# A comparison of density and minimum direct gap in crystals that contain lithium

The table below lists the density and minimum direct gap of 12 crystals that contain lithium. All values were calculated with PBE+D3 in Quantum ESPRESSO 7.5.

\begin{tabular}{lrrr}
\hline
crystal & structure & density (g/cm³) & minimum direct gap (eV) \\
\hline
BaLiF3 & cubic perovskite & 5.2 & 6.68 \\
LiSbO2 & P3m1 & 4.4 & 1.86 \\
Li2O & Pn-3m & 1.4 & 3.35 \\
LiBr & rock salt & 3.6 & 5.10 \\
BaLiCl3 & cubic perovskite & 3.6 & 4.38 \\
BaLiH3 & cubic perovskite & 3.9 & 2.68 \\
Li2O & antifluorite & 2.1 & 5.67 \\
Li2Se & antifluorite & 3.0 & 3.64 \\
LiCl & rock salt & 2.1 & 6.49 \\
LiCl & wurtzite & 1.8 & 6.10 \\
LiI & rock salt & 4.3 & 4.42 \\
LiF & rock salt & 2.7 & 9.35 \\
\hline
\end{tabular}

Knowing the minimum direct gap of a crystal here does not say much about its density.